Below are 8 films that contain silver. For each, surface energy and band gap were computed with r2SCAN+D3(BJ)-ATM in the unnamed code.

```
crystal          crystal structure    film  surface energy (J/m²)  band gap (eV)
Ag3AsS4(100)                Pmn2_1   7.7 Å                    0.4            1.9
InAgSe2(110)                 I-42d   6.4 Å                    0.4            1.8
Ag2S3(010)                    Fdd2  12.3 Å                    0.3            1.6
AgSbS(100)                    Pnma  12.3 Å                    0.4            0.5
ZrZnAgC2(100)                I-4m2   6.1 Å                    1.0            0.0
TiAl2Ag(110)                P4/mmm  10.2 Å                    1.7            0.0
In2AgAsSe2(100)              I-4m2   6.4 Å                    0.6            0.0
Cu2Ag3(101)                 P4/nmm  11.2 Å                    1.5            0.0
```

Averaged over the 3 crystals that contain sulfur, the band gap is 1.3 eV. Over all other crystals it is 0.4 eV. Surface energy and band gap run in opposite directions, as a rule. A higher surface energy mostly comes with a smaller band gap. Compare Ag3AsS4(100) with Ag2S3(010). The surface energy is 0.4 J/m² for Ag3AsS4(100) and 0.3 J/m² for Ag2S3(010). The band gap is 1.9 eV and 1.6 eV. So Ag3AsS4(100) has the higher surface energy and yet the larger band gap.